# Crystals of two elements: elastic constant C44, Poisson's ratio and elastic constant C12

This table gathers the elastic constant C44, Poisson's ratio and elastic constant C12 of 16 crystals of two elements, all computed at the HISS level with the unnamed plane-wave code.

| crystal | C44 (GPa) | Poisson's ratio | C12 (GPa) |
|---|---|---|---|
| ScCo (CsCl type) | 109 | 0.198 | 67 |
| Lu2C (R-3m) | 31 | 0.228 | 47 |
| Y2C (R-3m) | 24 | 0.252 | 44 |
| ScCu (CsCl type) | 45 | 0.271 | 58 |
| Na3P (ReO3 type) | 3 | 0.291 | 1 |
| Zn2Si (antifluorite) | 49 | 0.293 | 63 |
| Pt3Re (I4/mmm) | 206 | 0.296 | 284 |
| ZnS (wurtzite) | 32 | 0.301 | 61 |
| Cd2Si (antifluorite) | 31 | 0.308 | 48 |
| NiMo3 (Pm-3n) | 83 | 0.322 | 161 |
| MgS (wurtzite) | 21 | 0.343 | 51 |
| In2Pd (antifluorite) | 29 | 0.362 | 73 |
| NiGe2 (fluorite) | 43 | 0.362 | 106 |
| In2Rh (antifluorite) | 33 | 0.366 | 90 |
| NbAu3 (P4/mmm) | 72 | 0.369 | 124 |
| Ag3P (ReO3 type) | 1 | 0.381 | 10 |

The highest elastic constant C44 in the table belongs to Pt3Re (206 GPa), the lowest to Ag3P (1 GPa). Broadly speaking, elastic constant C44 and elastic constant C12 increase together in this table. The trend fails for ScCu against In2Pd: ScCu leads in elastic constant C44 (45 GPa against 29 GPa), but its elastic constant C12 is lower (58 GPa against 73 GPa).